**Table of Young's modulus, transverse speed of sound and Poisson's ratio: crystals of space group I-4m2**

Each row below is one of 12 crystals of space group I-4m2, with its Young's modulus, transverse speed of sound and Poisson's ratio as calculated by SevenNet using SevenNet-l3i5.

| crystal | Young's modulus (GPa) | transverse speed of sound (km/s) | Poisson's ratio |
|---|---|---|---|
| AlGa2N3 | 245.6 | 4.4 | 0.27 |
| AlGa2Sb3 | 43.4 | 1.9 | 0.27 |
| AlGa2P3 | 102.6 | 3.4 | 0.28 |
| In3SbP2 | 61.0 | 2.2 | 0.28 |
| In3As2P | 64.1 | 2.2 | 0.29 |
| Ga4InAs5 | 72.2 | 2.3 | 0.29 |
| AlGa2As3 | 76.3 | 2.5 | 0.29 |
| Hg5Te4Se | 32.2 | 1.3 | 0.35 |
| VInSi2O8 | 165.8 | 3.6 | 0.36 |
| CoNiPt2 | 202.6 | 2.2 | 0.36 |
| BaCoCuAs2 | 48.6 | 1.6 | 0.36 |
| AlCuRu2 | 95.4 | 1.9 | 0.42 |

Crystals with a higher Young's modulus tend to have a higher transverse speed of sound as well, though not in every case. The trend does not hold for CoNiPt2 and AlGa2As3. CoNiPt2 has a higher Young's modulus than AlGa2As3 (202.6 GPa and 76.3 GPa). Its transverse speed of sound of 2.2 km/s is still lower than the 2.5 km/s of AlGa2As3. AlCuRu2 and In3SbP2 also go against the tendency: AlCuRu2 has the higher Young's modulus of the two (95.4 GPa against 61.0 GPa), yet its transverse speed of sound is lower (1.9 km/s against 2.2 km/s).